The numbers below are calculated, not measured. They give minimum direct gaps for 8 crystals that contain gallium, from r2SCANh runs in VASP 6.6.1. All crystal structures come from an earlier relaxation with r2SCAN. The mean atomic mass isn't a calculated result. It follows from the formula.

| crystal | structure | minimum direct gap (eV) | mean atomic mass (u) |
|---|---|---|---|
| GaBN2 | P3m1 | 4.59 | 27.14 |
| ScGa2N3 | Immm | 2.89 | 37.74 |
| Ga2CuAsS2 | I-4m2 | 1.05 | 57.01 |
| Ga2AsP | P-4m2 | 2.07 | 61.34 |
| Ga3Fe | P4_2/mnm | 1.52 | 66.25 |
| GaAs | zinc blende | 1.45 | 72.32 |
| Ga3Ru | P4_2/mnm | 1.43 | 77.56 |
| Ga2In3As5 | C2 | 0.82 | 85.85 |

Crystals with a larger minimum direct gap mostly have a lower mean atomic mass. It's a tendency, not a rule. The trend breaks for Ga3Fe and Ga2CuAsS2. Their minimum direct gaps are 1.52 eV and 1.05 eV, their mean atomic masses 66.25 u and 57.01 u. So Ga3Fe has the larger minimum direct gap but a higher mean atomic mass.